**Calculated density, elastic constant C11, elastic constant C12 and elastic constant C13 for crystals that contain zirconium**

The table below lists 11 crystals that contain zirconium with their density, elastic constant C11, elastic constant C12 and elastic constant C13. All values were calculated with EAM in LAMMPS.

| crystal | density (g/cm³) | C11 (GPa) | C12 (GPa) | C13 (GPa) |
|---|---|---|---|---|
| ZrAl3 (I4/mmm) | 3.868 | 70 | 77.2 | 62.1 |
| ZrTiCu2 (P4/mmm) | 7.204 | 138 | 112.5 | 105.3 |
| Zr2CuPt (P4/mmm) | 10.172 | 149 | 112.6 | 125.7 |
| ZrTa (R-3m) | 10.967 | 170 | 90.6 | 73.5 |
| Zr2Ta (P3m1) | 9.502 | 206 | 105.3 | 84.2 |
| ZrTaCu2 (P4mm) | 10.798 | 228 | 51.6 | 121.3 |
| Zr2Co3Ni (R-3m) | 8.401 | 254 | 118.4 | 108.3 |
| Zr2FeCu3 (R-3m) | 8.499 | 259 | 107.2 | 89.5 |
| Zr2FeNi3 (R-3m) | 8.497 | 281 | 115.2 | 101.4 |
| Zr2FePd3 (R-3m) | 9.248 | 305 | 169.6 | 151.7 |
| ZrTaW2Mo4 (R-3m) | 12.773 | 385 | 173.3 | 165.9 |

Of all crystals here, ZrTaCu2 comes out with the lowest elastic constant C12, 51.6 GPa. At the other end is ZrTaW2Mo4, with 173.3 GPa. Crystals with a higher elastic constant C12 mostly have a higher elastic constant C13 as well. An exception: Zr2FeCu3 has an elastic constant C12 of 107.2 GPa and ZrTaCu2 one of 51.6 GPa, so the elastic constant C12 of Zr2FeCu3 is higher. Even so, the elastic constant C13 of Zr2FeCu3 (89.5 GPa) is lower than that of ZrTaCu2 (121.3 GPa). A further case that runs against the tendency: Zr2Co3Ni has a higher elastic constant C12 than Zr2CuPt (118.4 GPa and 112.6 GPa), and still its elastic constant C13 is lower, at 108.3 GPa compared with 125.7 GPa for Zr2CuPt.